Listed below are the band gaps of 10 crystals that contain silicon, as obtained from calculations at the HSE06@PBE level with GPAW. All structures were first relaxed using PBEsol, and the present calculations were performed on these relaxed structures. The mean atomic mass is determined by the formula of each crystal and is therefore independent of the calculations.

<table>
<tr><th>crystal</th><th>structure</th><th>band gap (eV)</th><th>mean atomic mass (u)</th></tr>
<tr><td>MgAg2SiTe4</td><td>I-42m</td><td>1.38</td><td>97.3</td></tr>
<tr><td>Si3GeSn2</td><td>Imm2</td><td>0.75</td><td>65.7</td></tr>
<tr><td>Cd4SiS6</td><td>Cc</td><td>2.52</td><td>60.9</td></tr>
<tr><td>Sr2Ca2SiGe</td><td>Pmn2_1</td><td>0.85</td><td>59.4</td></tr>
<tr><td>YTaSi2O8</td><td>I-4</td><td>5.40</td><td>37.8</td></tr>
<tr><td>SnSiO4</td><td>Imm2</td><td>4.62</td><td>35.1</td></tr>
<tr><td>SiGe3O8</td><td>P-4m2</td><td>5.44</td><td>31.2</td></tr>
<tr><td>Mg2Zn2SiGeO8</td><td>Cm</td><td>3.92</td><td>29.1</td></tr>
<tr><td>Si3SnO8</td><td>P-4</td><td>5.76</td><td>27.6</td></tr>
<tr><td>Si5SnN8</td><td>R-3m</td><td>3.80</td><td>26.5</td></tr>
</table>

An inverse relation between band gap and mean atomic mass is apparent. Crystals whose band gap is larger generally have a lower mean atomic mass, though not in every case. One departure from the trend concerns YTaSi2O8 and Si5SnN8. With 5.40 eV against 3.80 eV, YTaSi2O8 has the larger band gap, but its mean atomic mass (37.8 u) is higher than that of Si5SnN8 (26.5 u). Among the crystals in the table, Si3SnO8 has the largest band gap, at 5.76 eV, and Si3GeSn2 has the smallest band gap, at 0.75 eV. It should be kept in mind that such calculations do not show whether every one of these crystals can be synthesised. Some are known only on paper.